Elastic constant C33, longitudinal speed of sound and minimum optical phonon frequency of crystals of three elements: calculated values

The table below gives the elastic constant C33, longitudinal speed of sound and minimum optical phonon frequency of 9 crystals of three elements, calculated with LDA in the unnamed plane-wave code.

| crystal | structure | C33 (GPa) | longitudinal speed of sound (km/s) | min. optical phonon at Γ (cm⁻¹) |
|---|---|---|---|---|
| InPS4 | I-4 | 39.6 | 3.72 | 84.3 |
| CaZnO2 | P3m1 | 133.0 | 5.82 | 103.7 |
| Hg3TeS2 | I4/mmm | 140.1 | 3.33 | 26.7 |
| ZnCdO2 | P3m1 | 224.2 | 4.99 | 62.8 |
| NiCu2Hg | P4/mmm | 230.5 | 4.55 | 107.1 |
| TiSiC2 | P3m1 | 379.7 | 9.09 | 61.1 |
| Na2PdC2 | P-3m1 | 418.1 | 5.00 | 93.2 |
| Ta2WN3 | R32 | 840.7 | 6.64 | 178.4 |
| Ta2NbN3 | R32 | 875.9 | 7.36 | 224.5 |

The longitudinal speed of sound is highest for TiSiC2 and lowest for Hg3TeS2, at 9.09 km/s and 3.33 km/s. Crystals with a higher elastic constant C33 tend, on the whole, to have a higher longitudinal speed of sound as well.

An exception can be seen in NiCu2Hg, whose elastic constant C33 (230.5 GPa) is higher than that of CaZnO2 (133.0 GPa), while its longitudinal speed of sound (4.55 km/s) is lower than that of CaZnO2 (5.82 km/s). Comparing Ta2WN3 with TiSiC2 gives a further counterexample: the elastic constant C33 is 840.7 GPa for Ta2WN3 and 379.7 GPa for TiSiC2, whereas the longitudinal speed of sound is 6.64 km/s for Ta2WN3 and 9.09 km/s for TiSiC2, so the longitudinal speed of sound of Ta2WN3 is lower despite its higher elastic constant C33.